**Table of mean nearest-neighbour distance and density for crystals that contain strontium**

For 9 crystals that contain strontium, we calculated the mean nearest-neighbour distance and density with PET-OMat-S, using UPET, and gathered the results in the table. Mean atomic masses need no calculations of this kind, since the formula fixes them.

| crystal | mean nearest-neighbour distance (Å) | mean atomic mass (u) | density (g/cm³) |
|---|---|---|---|
| Sr2ZrSnO6 (P4/mbm) | 2.193 | 48.12 | 5.713 |
| Sr2NiMoO6 (Fm-3m) | 2.113 | 42.59 | 5.621 |
| Sr2CrCuO4 (P4/mmm) | 2.166 | 44.35 | 5.262 |
| Sr2ZrTiO6 (Fm-3m) | 2.162 | 41.03 | 5.105 |
| SrMgZrVO6 (F-43m) | 2.124 | 35.01 | 4.554 |
| Sr4LiGaAs4 (Cm) | 2.778 | 72.68 | 4.256 |
| SrHBr (P4/nmm) | 2.756 | 56.18 | 4.169 |
| SrHF (half-Heusler) | 2.539 | 35.88 | 3.545 |
| SrLi (CsCl type) | 3.672 | 47.28 | 2.061 |

- Sr2ZrSnO6 has the highest density in the table, at 5.713 g/cm³, and SrLi the lowest, at 2.061 g/cm³.
- Look down the table and a trend appears: crystals whose density is higher usually have a mean nearest-neighbour distance that is smaller.
- Compare Sr2ZrSnO6 with SrMgZrVO6. Sr2ZrSnO6 has a higher density, 5.713 g/cm³ against 4.554 g/cm³, and still its mean nearest-neighbour distance, at 2.193 Å, is larger than that of SrMgZrVO6, at 2.124 Å.
- Among the 5 crystals that contain oxygen, the mean density is 5.251 g/cm³. The remaining crystals average 3.508 g/cm³.